## Results for crystals of the Cu3Au type: formation energy and volume per atom

Below you will find formation energy and volume per atom of 9 crystals of the Cu3Au type. The numbers come from SevenNet-0 calculations run in SevenNet 0.13.0. Keep in mind that the mean atomic mass is taken from the formula rather than calculated.

```
crystal,formation energy (eV/atom),volume per atom (Å³),mean atomic mass (u)
CuAu3,-0.0137,16.62,163.6
LaPd3,-0.7943,18.96,114.5
Au3Pt,0.0191,17.40,196.5
MgPd3,-0.4911,15.74,85.9
VAg3,0.2789,17.24,93.6
TiPd3,-0.6525,15.19,91.8
TiCu3,-0.0497,12.63,59.6
LaIn3,-0.4990,27.64,120.8
TiAl3,-0.4703,15.75,32.2
```

In most cases a higher mean atomic mass goes along with a larger volume per atom. CuAu3 and LaPd3 are a case where it does not hold. CuAu3 has 163.6 u for mean atomic mass and LaPd3 has 114.5 u, yet the volume per atom of CuAu3 is smaller, at 16.62 Å³ against 18.96 Å³. The 3 crystals that contain titanium have a mean volume per atom of 14.52 Å³, against 18.93 Å³ for the rest. Of all the crystals listed, LaIn3 has the largest volume per atom (27.64 Å³) and TiCu3 the smallest (12.63 Å³).